Elastic constant C13 and product of resistivity and mean free path of elemental crystals

This memo covers 16 elemental crystals. Their elastic constant C13 and product of resistivity and mean free path come from PBEsol calculations run in VASP 6.6.1 and are given in the table that follows.

| crystal | structure | C13 (GPa) | resistivity × mean free path (×10⁻¹⁶ Ω m²) |
|---|---|---|---|
| Li | R-3m | 6 | 9.570 |
| Ca | P6_3/mmc | 7 | 21.882 |
| Y | hcp | 24 | 9.774 |
| Sc | hcp | 30 | 8.689 |
| Pb | hcp | 34 | 8.402 |
| In | hcp | 38 | 7.310 |
| Al | I4/mmm | 62 | 5.075 |
| Si | I4_1/amd | 71 | 6.109 |
| Zr | hcp | 72 | 12.469 |
| Au | P6_3/mmc | 142 | 8.537 |
| Pd | hcp | 146 | 4.087 |
| Pd | P6_3/mmc | 153 | 4.570 |
| Fe | hcp | 167 | 4.072 |
| Tc | hcp | 205 | 4.781 |
| Os | hcp | 250 | 5.509 |
| Ir | hcp | 258 | 3.856 |

In most rows, a larger product of resistivity and mean free path is paired with a lower elastic constant C13. Treat this as a tendency, not a rule. A counterexample: Zr (product of resistivity and mean free path 12.469 ×10⁻¹⁶ Ω m², elastic constant C13 72 GPa) and Pb (product of resistivity and mean free path 8.402 ×10⁻¹⁶ Ω m², elastic constant C13 34 GPa). The product of resistivity and mean free path of Zr is larger, yet its elastic constant C13 is higher. Although the product of resistivity and mean free path of Pb (8.402 ×10⁻¹⁶ Ω m²) almost matches that of Au (8.537 ×10⁻¹⁶ Ω m²), the elastic constant C13 does not: 34 GPa against 142 GPa. Of the crystals listed, Ir has the highest elastic constant C13 (258 GPa) and Li has the lowest elastic constant C13 (6 GPa).